### Calculated lattice parameter a and formation energy of crystals of space group P3 that contain nitrogen

The table holds calculated lattice parameter a and formation energy of 11 crystals of space group P3 that contain nitrogen. Method: PBEsol. Program: VASP 6.6.1.

\begin{tabular}{lrr}
\hline
crystal & a (Å) & formation energy (eV/atom) \\
\hline
GaIn4BN6 & 5.72 & -0.15 \\
YGaIn4N6 & 6.11 & -0.38 \\
ScGaIn4N6 & 6.02 & -0.39 \\
Ta3W3C2N & 5.24 & -0.48 \\
AlGa4InN6 & 5.59 & -0.66 \\
Ta3V3C2N & 5.16 & -0.72 \\
Ta3Nb3C2N & 5.34 & -0.77 \\
Al5GaAsPN4 & 5.88 & -0.78 \\
Ta3W2MoN6 & 5.15 & -0.86 \\
Ta3Nb3CN2 & 5.30 & -0.95 \\
TaNbVN3 & 5.09 & -1.29 \\
\hline
\end{tabular}

A larger lattice parameter a mostly goes with a higher formation energy. Al5GaAsPN4 does not follow this. Its lattice parameter a is larger than that of Ta3W3C2N, 5.88 Å against 5.24 Å. Yet its formation energy is lower: -0.78 eV/atom against -0.48 eV/atom.

ScGaIn4N6 and GaIn4BN6 form a further exception. ScGaIn4N6 has the larger lattice parameter a (6.02 Å, with 5.72 Å for GaIn4BN6). Its formation energy is nevertheless lower (-0.39 eV/atom, with -0.15 eV/atom for GaIn4BN6). 6 crystals contain tantalum. Their mean lattice parameter a is 5.21 Å. For the others it is 5.86 Å. The lattice parameter a is largest for YGaIn4N6 (6.11 Å) and smallest for TaNbVN3 (5.09 Å).